Let's look at 13 films with (11-20) faces that contain bromine. We use VASP with PBE to calculate their band gap and mean nearest-neighbour distance, and the table sums them up.

| crystal | crystal structure | film | band gap (eV) | mean nearest-neighbour distance (Å) |
|---|---|---|---|---|
| Cu2PBr(11-20) | R3m | 3.6 Å | 0.000 | 2.22 |
| Co2PBr(11-20) | P-6m2 | 9.8 Å | 0.000 | 2.24 |
| Ni4As2IBr(11-20) | – | 8 Å, Br at the surface | 0.000 | 2.37 |
| Cu3Ag2BrCl4(11-20) | R3m | 3.9 Å | 1.055 | 2.34 |
| BaYbPBr(11-20) | R3m | 8.9 Å | 1.204 | 2.88 |
| CuAgBr2(11-20) | P3m1 | 6.3 Å | 1.635 | 2.47 |
| Mg2PBr(11-20) | R3m | 4.2 Å | 1.815 | 2.45 |
| Cd2AsBr(11-20) | P3m1 | 4.5 Å | 1.822 | 2.60 |
| Hg2PBr(11-20) | R3m | 6.5 Å | 1.830 | 2.48 |
| Ag2BrCl(11-20) | R-3m | 4.1 Å | 2.864 | 2.41 |
| CsKBr2(11-20) | R-3m | 9.9 Å | 3.785 | 3.33 |
| K5BrCl4(11-20) | R-3m | 9.1 Å | 4.041 | 3.10 |
| Sr2IBrCl2(11-20) | R3m | 4.8 Å | 4.093 | 2.92 |

The table shows a clear tendency. Crystals whose mean nearest-neighbour distance is larger mostly have a band gap that is larger too. BaYbPBr(11-20) breaks this: its mean nearest-neighbour distance is 2.88 Å against 2.41 Å for Ag2BrCl(11-20), so it has the larger mean nearest-neighbour distance, yet its band gap of 1.204 eV is smaller than the 2.864 eV of Ag2BrCl(11-20). Group the 4 crystals that contain chlorine together, and their mean band gap comes to 3.013 eV. The rest come to 1.343 eV.